## Sheets that contain hafnium: electron affinity and ionisation energy

Here we look at 6 sheets that contain hafnium. For each of them the table gives the electron affinity and ionisation energy, calculated with optB86b-vdW in VASP. The crystal structures were relaxed beforehand with PBEsol, a different method from the one used for these values.

| crystal | electron affinity (eV) | ionisation energy (eV) |
|---|---|---|
| ZrHf2S6 | 5.329 | 6.46 |
| HfSe2 | 5.620 | 6.47 |
| Hf3Se5S | 5.642 | 6.52 |
| Hf3SnS8 | 6.488 | 6.59 |
| Hf3SeS5 | 5.880 | 6.90 |
| HfS2 | 5.956 | 7.03 |

The electron affinity of Hf3SnS8, 6.488 eV, is the largest in the table, while that of ZrHf2S6, 5.329 eV, is the smallest. Crystals with a higher ionisation energy tend to have a larger electron affinity as well. An exception is Hf3SeS5. Its ionisation energy (6.90 eV) is higher than that of Hf3SnS8 (6.59 eV), while its electron affinity (5.880 eV) is smaller than that of Hf3SnS8 (6.488 eV).